This entry gives distance to the site's neighbours and change in volume per atom for 10 point defects in crystals that contain tellurium. The values come from PBE calculations in VASP 6.6.1.

| crystal | crystal structure | defect | mean distance to neighbours (Å) | change in volume (%) |
|---|---|---|---|---|
| Sc2GeTe4 | I-4m2 | 25% Pb | 3.17 | 4.966 |
| Mg6Te5Se | P3m1 | 5% Bi | 2.89 | 0.397 |
| EuPb3Te4 | Pm-3m | 6.25% Sb | 3.19 | -0.433 |
| Cd5Te2Se2S | R3m | 25% Sb | 2.86 | -0.465 |
| GeTe | R3m | Bi-doped, cell of 32 atoms | 2.89 | -0.548 |
| InTe | I4/mcm | Al-doped, cell of 32 atoms | 2.68 | -0.622 |
| Cd5Te3Se2 | R3m | 25% P | 2.64 | -1.268 |
| CdPbTeSe | R3m | 25% Au, −0.5% biaxial strain in the (0001) plane | 2.93 | -1.515 |
| Cd4Te2SeS | R3m | As-doped, cell of 32 atoms | 2.61 | -1.715 |
| Hf2TeS3 | Ima2 | Al-doped, cell of 24 atoms | 2.46 | -1.976 |

- Change in volume per atom and distance to the site's neighbours tend to rise together. Where the change in volume per atom is larger, the distance to the site's neighbours is mostly larger.
- Compare Cd5Te2Se2S with 25% Sb with CdPbTeSe with 25% Au. Cd5Te2Se2S with 25% Sb has the larger change in volume per atom (-0.465 % against -1.515 %), but its distance to the site's neighbours is smaller (2.86 Å against 2.93 Å).
- The largest change in volume per atom is that of Sc2GeTe4 with 25% Pb, at 4.966 %. The smallest change in volume per atom is that of Al-doped Hf2TeS3, at -1.976 %.